Each row is one of 9 crystals that contain carbon. The columns give volume per atom and density of states near the Fermi level. Every value was calculated with PBEsol+SOC, using VASP 6.6.1.

<table>
<tr><th>crystal</th><th>volume per atom (Å³)</th><th>DOS within 0.2 eV of the Fermi level (states/eV per atom)</th></tr>
<tr><td>Cu2C (antifluorite)</td><td>9.9</td><td>0.49</td></tr>
<tr><td>NbAlC2 (P-6m2)</td><td>10.7</td><td>0.12</td></tr>
<tr><td>NbWC2 (P-6m2)</td><td>10.8</td><td>0.52</td></tr>
<tr><td>TaNbC2 (P-6m2)</td><td>11.4</td><td>0.81</td></tr>
<tr><td>HfNbC2 (P-6m2)</td><td>12.1</td><td>0.69</td></tr>
<tr><td>HfC (rock salt)</td><td>12.2</td><td>0.13</td></tr>
<tr><td>Ti3InC (Pm-3m)</td><td>14.8</td><td>0.68</td></tr>
<tr><td>Mg3InC (Pm-3m)</td><td>17.7</td><td>0.32</td></tr>
<tr><td>Sn2C (antifluorite)</td><td>20.4</td><td>0.28</td></tr>
</table>

Knowing the volume per atom of a crystal here says little about its density of states near the Fermi level. By volume per atom, HfNbC2 and HfC are almost equal, at 12.1 Å³ and 12.2 Å³. By density of states near the Fermi level, they are not, at 0.69 states/eV per atom and 0.13 states/eV per atom. TaNbC2 has the highest density of states near the Fermi level in the table: 0.81 states/eV per atom. NbAlC2 has the lowest: 0.12 states/eV per atom.